The table covers 16 crystals that contain nitrogen. Its columns give the minimum direct gaps, computed with RPBE in ABINIT. The structures were relaxed beforehand with PBE. Mean atomic mass comes from the chemical formula alone. No calculation was needed for it.

\begin{tabular}{lrrr}
\hline
crystal & structure & mean atomic mass (u) & minimum direct gap (eV) \\
\hline
Zr3Si3N8 & P-6 & 34 & 2.188 \\
Ga5InN6 & Cm & 46 & 1.250 \\
Be2GaN2Cl & P-6m2 & 25 & 1.224 \\
LuBe2N2Cl & P-6m2 & 43 & 1.713 \\
Sc3AlN4 & Pm-3m & 27 & 0.518 \\
YBe2N2Cl & P-6m2 & 28 & 1.731 \\
Hf2SnN4 & Imma & 76 & 1.751 \\
Ga2B3P2N3 & Cm & 28 & 1.865 \\
Ge2SnN4 & Imma & 46 & 0.617 \\
Hf3Si3N8 & P-6 & 52 & 2.337 \\
Si2GeN4 & P2\_1/m & 26 & 3.659 \\
Be2InN2Cl & P-6m2 & 33 & 0.914 \\
Sc3InN4 & Pm-3m & 38 & 0.806 \\
Ti3Si3N8 & P-6 & 24 & 2.169 \\
ScGa5N6 & Cm & 40 & 2.127 \\
ZnSiN2 & P3m1 & 30 & 0.702 \\
\hline
\end{tabular}

These crystals show no clear relation between mean atomic mass and minimum direct gap.